**Crystals that contain lead and their calculated mean nearest-neighbour distance and formation energy**

For 9 crystals that contain lead, the mean nearest-neighbour distance and formation energy were computed at the PBE level with Quantum ESPRESSO 7.5. The results are collected in the table.

```
crystal              mean nearest-neighbour distance (Å)  formation energy (eV/atom)
SnPb (I-4m2)                                      3.1692                      0.1067
Pb3Se2S (P-3m1)                                   3.0589                     -0.5635
Li2SnPb (Heusler)                                 3.0408                     -0.3099
PtPb (NiAs type)                                  2.8309                     -0.2101
ZrAu2PbSe4 (Imm2)                                 2.6558                     -0.3894
ZrPbSeO2 (P4/mmm)                                 2.3965                     -1.8373
Ba7CaPb8O24 (Pm-3m)                               2.3419                     -1.6272
ZrSnPb2O6 (P4mm)                                  2.1615                     -1.9223
ZrHfPb2O6 (Cm)                                    2.1223                     -2.4773
```

The formation energy is mostly higher where the mean nearest-neighbour distance is larger. An exception is formed by Pb3Se2S and PtPb: the mean nearest-neighbour distance of Pb3Se2S (3.0589 Å) is larger than that of PtPb (2.8309 Å), yet its formation energy (-0.5635 eV/atom) is lower than that of PtPb (-0.2101 eV/atom).

Calculations of this kind do not show whether all of these crystals can be made. Some of them exist only on paper.